**A table of crystals that contain calcium with their Debye temperature and Poisson's ratio**

Calculations with MACE-MPA-0 in MACE 0.3.16 give the Debye temperature and Poisson's ratio for the 9 crystals that contain calcium in the table below. The mean atomic mass column is read off the formula of each crystal and was not calculated.

| crystal | mean atomic mass (u) | elastic Debye temperature (K) | Poisson's ratio |
|---|---|---|---|
| SrCaFe4As4 (Cmmm) | 65.1 | 317.32 | 0.296 |
| Ca4SeCI2 (C2/m) | 63.1 | 267.24 | 0.235 |
| CaZn4Cu (Cmmm) | 60.9 | 308.46 | 0.267 |
| CaNb2PbO6 (P4/mmm) | 52.9 | 393.08 | 0.365 |
| CaLiZn2 (F-43m) | 44.4 | 173.96 | 0.410 |
| CaTi2PbO6 (Pmm2) | 43.9 | 389.41 | 0.272 |
| CaTiSeO2 (P3m1) | 39.8 | 406.13 | 0.329 |
| Ca4CdO5 (Immm) | 35.3 | 544.91 | 0.242 |
| CaMgZnN2 (P2/c) | 31.6 | 582.46 | 0.241 |

Of all the crystals in the table, CaMgZnN2 has the highest Debye temperature, 582.46 K, and CaLiZn2 the lowest, 173.96 K. In most of the table, the Debye temperature falls as the mean atomic mass rises, so that a higher mean atomic mass tends to come with a lower Debye temperature. SrCaFe4As4 and CaLiZn2 go against this. Although SrCaFe4As4 has the higher mean atomic mass of the two (65.1 u and 44.4 u), its Debye temperature of 317.32 K is higher than the 173.96 K of CaLiZn2.